# Notes on electron affinity, effective electron mass and minimum direct gap in single layers

Calculated electron affinity, effective electron mass and minimum direct gap for 6 single layers (PBE, GPAW with local orbitals).

```
crystal  electron affinity (eV)  electron mass (mₑ)  minimum direct gap (eV)
GaCuBr4                     4.5                1.23                    0.348
TiSn2S6                     5.8                0.80                    0.951
Sb2S3                       4.2                0.24                    1.468
Sb2Se3                      4.2                0.14                    0.909
Sb2Te3                      4.0                0.11                    0.852
Cd2AsI                      3.9                0.04                    0.296
```

The largest electron affinity in the table is that of TiSn2S6 (5.8 eV), the smallest that of Cd2AsI (3.9 eV). On the whole, crystals with a larger effective electron mass also have a larger electron affinity, though not without exception. Against the trend, GaCuBr4 has an electron affinity of 4.5 eV, smaller than the 5.8 eV of TiSn2S6, even though its effective electron mass of 1.23 mₑ is larger than the 0.80 mₑ of TiSn2S6. Taking only the 3 crystals that contain antimony gives a mean electron affinity of 4.1 eV. All other entries give 4.7 eV.